### Crystals with the cubic perovskite structure and their density of states near the Fermi level, lattice parameter a and maximum atomic spin moment

This table holds the density of states near the Fermi level, lattice parameter a and maximum atomic spin moment of 12 crystals with the cubic perovskite structure. The numbers come from PBEsol calculations run in VASP 6.6.1.

```
crystal  DOS within 0.2 eV of the Fermi level (states/eV per atom)   a (Å)  max. spin moment of an atom (μB)
NdCuO3                                                       1.752  3.7722                             2.837
NdFeO3                                                       1.678  3.7673                             3.009
ScFeS3                                                       0.952  4.4148                             2.091
YFeS3                                                        0.860  4.4592                             2.176
LaFeS3                                                       0.788  4.5053                             2.215
CdCoO3                                                       0.764  3.7046                             1.745
AlCoO3                                                       0.734  3.6099                             0.681
CrPbO3                                                       0.587  3.8281                             1.942
YFeO3                                                        0.504  3.7233                             2.219
GaFeO3                                                       0.375  3.6800                             2.216
BaMnO3                                                       0.355  3.8994                             2.690
CaFeO3                                                       0.225  3.7291                             2.746
```

Of all crystals in the table, NdFeO3 has the largest maximum atomic spin moment (3.009 μB). AlCoO3 has the smallest maximum atomic spin moment (0.681 μB). We find no clear link between maximum atomic spin moment and lattice parameter a in this data.